# Crystals that contain tungsten and their longitudinal speed of sound, transverse speed of sound and density

The table lists 15 crystals that contain tungsten. For each crystal it gives the longitudinal speed of sound, transverse speed of sound and density. All values were calculated with PET-OMat-S in UPET 0.3.1.

| crystal | structure | longitudinal speed of sound (km/s) | transverse speed of sound (km/s) | density (g/cm³) |
|---|---|---|---|---|
| Cu2PtW | P4/mmm | 4.1 | 1.6 | 14.9 |
| W5Mo2 | C2/m | 5.3 | 2.9 | 16.4 |
| Zr2VW3Si3 | Amm2 | 5.7 | 3.1 | 10.0 |
| TiNbWC2 | R3m | 6.5 | 3.7 | 9.4 |
| Cr2WSi6 | C222 | 7.6 | 4.4 | 6.7 |
| Zr2VMn4W | R-3m | 5.3 | 2.7 | 9.3 |
| VWO4 | Pnc2 | 6.1 | 3.0 | 7.2 |
| ZrW3N4 | C2/m | 5.5 | 2.5 | 13.4 |
| Nb5W3C8 | I4/mmm | 7.1 | 3.9 | 10.4 |
| NbW6 | Fmmm | 5.0 | 2.6 | 17.3 |
| WSi | WC type | 5.2 | 2.6 | 11.8 |
| Nb3W2Mo2 | Fmm2 | 5.2 | 2.5 | 11.8 |
| Pt2WMo5 | P-4m2 | 5.0 | 2.3 | 13.9 |
| TiWO5 | Pmc2_1 | 2.8 | 1.6 | 4.4 |
| Co4CuIrWMo | Pm | 5.5 | 2.9 | 12.9 |

Cr2WSi6 has the highest longitudinal speed of sound in the table, at 7.6 km/s. TiWO5 has the lowest, at 2.8 km/s. The longitudinal speed of sound mostly grows with the transverse speed of sound. A few crystals may break this pattern. An exception: W5Mo2 has a transverse speed of sound of 2.9 km/s, above the 2.5 km/s of ZrW3N4. Its longitudinal speed of sound, 5.3 km/s, is lower than the 5.5 km/s of ZrW3N4. NbW6 and Nb3W2Mo2 are also an exception. NbW6 has the higher transverse speed of sound, with 2.6 km/s against 2.5 km/s. Yet its longitudinal speed of sound is lower, with 5.0 km/s against 5.2 km/s.